In the table that follows, 13 crystals that contain arsenic are listed together with their transverse speed of sound, Young's modulus and density, as calculated with LDA in GPAW.

| crystal | structure | transverse speed of sound (km/s) | Young's modulus (GPa) | density (g/cm³) |
|---|---|---|---|---|
| Al4As3P | P-43m | 3.51 | 108.53 | 3.47 |
| AlGa2AsP2 | I-4m2 | 3.45 | 121.68 | 4.04 |
| NbAs | I4_1md | 3.45 | 249.21 | 8.29 |
| ScAs | rock salt | 3.42 | 151.47 | 5.18 |
| OsAs2 | Pnnm | 3.42 | 325.83 | 11.41 |
| GaAlAs2 | R3m | 3.05 | 107.82 | 4.58 |
| Al3SbAs2 | I-4m2 | 3.02 | 93.30 | 4.02 |
| Al2InAs2P | I-4m2 | 2.99 | 96.64 | 4.20 |
| Ga4SbAs2P | P-42m | 2.84 | 106.82 | 5.25 |
| SrAgAs | P6_3/mmc | 2.44 | 95.48 | 6.44 |
| AlTlAsP | P3m1 | 2.31 | 80.65 | 5.80 |
| BaAgAs | P6_3/mmc | 2.27 | 87.62 | 6.82 |
| InAs | zinc blende | 2.21 | 73.62 | 5.78 |

The values of the Young's modulus extend from 73.62 GPa, obtained for InAs, up to 325.83 GPa, obtained for OsAs2. A tendency is seen for the transverse speed of sound to increase with the Young's modulus: crystals with a higher Young's modulus mostly show a higher transverse speed of sound. Comparison of OsAs2 with Al4As3P shows a departure from this pattern. The Young's modulus of OsAs2 is higher (325.83 GPa compared with 108.53 GPa), whereas its transverse speed of sound is lower (3.42 km/s compared with 3.51 km/s).